## Computed elastic constant C12, formation energy, elastic constant C44 and Debye temperature for crystals of space group I-4m2

This table lists the elastic constant C12, formation energy, elastic constant C44 and Debye temperature of 13 crystals of space group I-4m2, calculated with PET-MAD-S 1.6+D3(BJ) in UPET.

```
crystal     C12 (GPa)  formation energy (eV/atom)  C44 (GPa)  elastic Debye temperature (K)
Si4GeC5          17.2                       -0.22     228.05                        1001.05
Mg3Te2Se         22.1                       -1.18      21.33                         214.40
Mg3Te2S          23.0                       -1.24      22.08                         235.69
Zn3Te2Se         23.1                       -0.65      36.23                         243.41
ZnCd4Te4Se       24.3                       -0.58      20.69                         170.85
Zn3Te2S          24.7                       -0.68      37.89                         260.67
Si4PbC5          29.9                        0.13     163.09                         735.58
In3As2P          30.6                       -0.36      35.47                         241.93
Al2BAsP2         33.5                       -0.33      72.66                         554.89
Hg7Se2S5         37.3                       -0.26      18.17                         138.22
Cd3Hg2SeS4       39.8                       -0.61      20.63                         168.21
Ga3In2N5         59.7                       -0.45     116.58                         502.29
Y2ScInN4         88.8                       -1.58     116.87                         606.45
```

The Debye temperature ranges from 138.22 K for Hg7Se2S5 up to 1001.05 K for Si4GeC5. The elastic constant C44 and the Debye temperature mostly move together, so a higher elastic constant C44 usually means a higher Debye temperature. Ga3In2N5 and Al2BAsP2 go against the trend. With 116.58 GPa against 72.66 GPa, Ga3In2N5 has the higher elastic constant C44, yet its Debye temperature of 502.29 K is lower than the 554.89 K of Al2BAsP2. For the 5 crystals that contain selenium, the mean Debye temperature comes to 187.02 K. The remaining crystals average 517.32 K.